**Crystals with the rock-salt structure: calculated band gaps**

The following table summarizes the band gaps of 13 crystals with the rock-salt structure, as calculated with VASP at the mBJ level. All calculations were performed on geometries previously relaxed with PBEsol. The values of the mean atomic mass follow from the formula of each crystal and are not computed quantities.

| crystal | mean atomic mass (u) | band gap (eV) |
|---|---|---|
| SrSe | 83 | 3.06 |
| PbS | 120 | 1.02 |
| RbH | 43 | 5.47 |
| CaO | 28 | 5.28 |
| SrTe | 108 | 2.31 |
| NaCl | 29 | 8.27 |
| PbTe | 167 | 1.09 |
| NaH | 12 | 6.72 |
| LiH | 4 | 4.79 |
| CsH | 67 | 4.34 |
| BaTe | 132 | 2.25 |
| KH | 20 | 6.13 |
| GeTe | 100 | 0.15 |

The band gap ranges from 0.15 eV for GeTe to 8.27 eV for NaCl. Crystals with a higher mean atomic mass tend to have a smaller band gap.

Contrary to this tendency, NaCl has a higher mean atomic mass than LiH (29 u against 4 u), while its band gap is larger (8.27 eV against 4.79 eV). An additional counterexample is provided by BaTe relative to GeTe. The higher mean atomic mass is found for BaTe (132 u, as opposed to 100 u), while the band gap of BaTe, at 2.25 eV, is larger than that of GeTe at 0.15 eV. Averaged over the 4 crystals that contain tellurium, the band gap is 1.45 eV. For the rest of the table, the average is 5.01 eV. Down the group, the band gap varies without a consistent direction: LiH 4.79 eV, NaH 6.72 eV, KH 6.13 eV, RbH 5.47 eV, CsH 4.34 eV.